Computed volume per atom and density of crystals that contain titanium

r2SCAN calculations with VASP were performed for 6 crystals that contain titanium, and the resulting volume per atom and density are given in the table. Unlike the other quantities, the mean atomic mass is fixed by the chemical formula and requires no calculation.

```
crystal                    volume per atom (Å³)  density (g/cm³)  mean atomic mass (u)
Ti3C2 (P-6m2)                             13.51              4.1                 33.52
TiC3 (Cu3Au type)                          8.23              4.2                 20.98
Ti3O5 (C2/m)                              10.86              4.3                 27.95
TiPbS3 (cubic perovskite)                 21.54              5.4                 70.25
TiO (WC type)                              9.65              5.5                 31.93
TiAs (P6_3/mmc)                           17.31              5.9                 61.39
```

In most cases, the mean atomic mass is higher where the volume per atom is larger. This tendency is not followed by Ti3O5 and TiO. Although the volume per atom of Ti3O5 is larger (10.86 Å³ against 9.65 Å³), its mean atomic mass of 27.95 u is lower than the 31.93 u of TiO.